## Point defects in crystals that contain silicon: calculated distance to the site's neighbours and change in volume per atom

We consider 12 point defects in crystals that contain silicon. Their distance to the site's neighbours and change in volume per atom were calculated at the SevenNet-l3i5 level with SevenNet 0.13.0 and are listed in the table.

| crystal | crystal structure | defect | mean distance to neighbours (Å) | change in volume (%) |
|---|---|---|---|---|
| Pt2Si | P31m | Ni-doped, cell of 27 atoms | 2.76 | −1.270 |
| HfTiSi4 | Amm2 | 12.5% Ga | 2.68 | 1.203 |
| NiSi | Pnma | 6.25% Au | 2.63 | 2.644 |
| SiGe | P2_1/m | As-doped, −1.2% biaxial strain in the (001) plane, cell of 32 atoms | 2.51 | 0.126 |
| Si5Ge3 | Pm | 16.7% As | 2.47 | −0.030 |
| Co3Si | P6_3/mmc | Mn-doped, cell of 24 atoms | 2.47 | 0.461 |
| Si2GeSnC2 | P3m1 | 8.33% Ga | 2.46 | −0.243 |
| Si3Ge3N8 | R3 | Se-doped, cell of 28 atoms | 2.31 | 6.416 |
| MgSiO3 | Cmcm | Ga-doped, cell of 30 atoms | 1.98 | 3.542 |
| Ni2SiO4 | spinel | Al-doped, cell of 28 atoms | 1.95 | −0.640 |
| SiC | R3m | 12.5% N | 1.90 | −0.700 |
| SiO2 | P3_221 | Al-doped, cell of 27 atoms | 1.75 | 3.734 |

For these crystals, knowing the change in volume per atom says little about the distance to the site's neighbours.